The table below gives the minimum optical phonon frequency and mean nearest-neighbour distance of 12 crystals that contain ruthenium. All values come from MACE-MPA-0 calculations carried out in MACE 0.3.16.

| crystal | min. optical phonon at Γ (cm⁻¹) | mean nearest-neighbour distance (Å) |
|---|---|---|
| Ba3CaRu2Se9 (P-3m1) | -97.81 | 2.7298 |
| MnCoNiRu (Pmmm) | 168.09 | 2.5646 |
| Ta2Ni3Ru2Si8 (R3m) | 35.01 | 2.4067 |
| PdRu3Si4 (Amm2) | 69.02 | 2.4398 |
| RhRu (R-3m) | 105.44 | 2.7051 |
| Al2NiPtRu (I4mm) | 110.99 | 2.5071 |
| RuSb2 (Pnnm) | 89.27 | 2.6505 |
| La2ScRuO6 (Fm-3m) | -234.80 | 2.1692 |
| Al2Ni2CuRu (P-4m2) | -60.88 | 2.4620 |
| Ta2Co3PtRu2 (C2/m) | 39.45 | 2.6703 |
| Al2CuRu (P4mm) | 59.50 | 2.5707 |
| Hf2TiRuO8 (C222) | 61.84 | 2.0065 |

The minimum optical phonon frequency does not follow the mean nearest-neighbour distance in any evident way here. The mean nearest-neighbour distance spans a range from 2.0065 Å for Hf2TiRuO8 to 2.7298 Å for Ba3CaRu2Se9. Whenever a phonon frequency in the table is negative, it represents an imaginary frequency, and the structure in question is not stable in this form. Not every crystal in this set is known to be makeable, since calculations of this kind do not decide the question. Some exist only on paper.